### Minimum direct gap and maximum zone-centre phonon frequency without LO shift in crystals of space group P4/mmm that contain oxygen

Below you find the minimum direct gap and maximum zone-centre phonon frequency without LO shift of 19 crystals of space group P4/mmm that contain oxygen. None of these values were measured. They were calculated with LDA in VASP.

| crystal | minimum direct gap (eV) | max. phonon at Γ, no LO shift (cm⁻¹) |
|---|---|---|
| TaAlPb2O6 | 1.296 | 759 |
| BaSn2PbO6 | 2.094 | 743 |
| Ba2ZrPbO6 | 1.990 | 747 |
| ZrHfPb2O6 | 2.355 | 789 |
| ZrHf2Ge3O9 | 1.684 | 839 |
| NbAlPb2O6 | 0.719 | 739 |
| Mg2ZrSnO6 | 0.949 | 902 |
| Ba2ScTaO6 | 1.018 | 763 |
| MgZnO2 | 3.160 | 517 |
| Ba2ZrSnO6 | 3.770 | 767 |
| LiGaO2 | 1.481 | 692 |
| Mg2ZnCdO4 | 2.479 | 587 |
| Ca2TaAlO6 | 2.225 | 846 |
| BaHf2PbO6 | 3.650 | 786 |
| Ca2ScTaO6 | 1.870 | 851 |
| Ca2ZrPbO6 | 2.616 | 838 |
| ScTaPb2O6 | 1.876 | 784 |
| Sr2ZrPbO6 | 2.407 | 806 |
| NaTaSO2 | 1.292 | 535 |

The minimum direct gap is largest for Ba2ZrSnO6. Its value is 3.770 eV. The minimum direct gap is smallest for NbAlPb2O6. Its value is 0.719 eV. Next, compare the minimum direct gap with the maximum zone-centre phonon frequency without LO shift. In this table, the two show no clear relation. In Ca2ZrPbO6 2.616 eV, Sr2ZrPbO6 2.407 eV, Ba2ZrPbO6 1.990 eV, the other elements stay the same. Only one element moves down a group. The minimum direct gap goes down at every step of this series.